The table below gives calculated volume per atom and Debye temperature for 8 crystals of space group Im-3m, obtained with PBE as implemented in SIESTA.

```
crystal   volume per atom (Å³)  elastic Debye temperature (K)
Cs4I3Cl                 44.969                            127
Cs4I3Br                 45.854                            129
Cs4IBr3                 41.934                            133
Cs4ICl3                 38.788                            145
Mg3ScAg4                19.248                            269
MgSc3Ag4                19.925                            276
Al4RhIr3                13.724                            410
Al4RhRu3                13.581                            511
```

Crystals with a higher Debye temperature generally have a smaller volume per atom, although the pattern is not without exceptions. The trend does not hold for Cs4I3Br and Cs4I3Cl. Although Cs4I3Br has the higher Debye temperature of the two (129 K versus 127 K), its volume per atom of 45.854 Å³ is larger than that of Cs4I3Cl (44.969 Å³). Averaged over the 4 entries that contain iodine, the volume per atom is 42.886 Å³, compared with 16.620 Å³ for the rest. Cs4I3Br has the largest volume per atom of all entries, at 45.854 Å³. At the other end is Al4RhRu3, with 13.581 Å³.